Calculations with PET-OMat-S in UPET yield the mean nearest-neighbour distance and surface energy for 7 films with (100) faces. These values make up the table.

| crystal | crystal structure | film | mean nearest-neighbour distance (Å) | surface energy (J/m²) |
|---|---|---|---|---|
| GaIn4Bi5(100) | I-4m2 | 4.8 Å | 2.8973 | 0.224 |
| Al2In3Sb3As2(100) | Imm2 | 6.7 Å | 2.6572 | 0.460 |
| Ni4BiAs3(100) | Imm2 | 7.3 Å | 2.3693 | 0.703 |
| LaIrGe3(100) | I4mm | 6.7 Å | 2.6054 | 0.929 |
| ZrAl3(100) | I4/mmm | 8.0 Å | 2.8237 | 1.598 |
| LuCrO3(100) | Pnma | 8.2 Å | 2.0009 | 1.615 |
| Ta2W2CN3(100) | Imm2 | 7.3 Å | 2.1252 | 2.572 |

Where the mean nearest-neighbour distance is larger, the surface energy is usually lower. ZrAl3(100) and Ni4BiAs3(100) form an exception. The mean nearest-neighbour distance of ZrAl3(100) (2.8237 Å) is larger than that of Ni4BiAs3(100) (2.3693 Å). Even so, the surface energy of ZrAl3(100) (1.598 J/m²) is higher than that of Ni4BiAs3(100) (0.703 J/m²).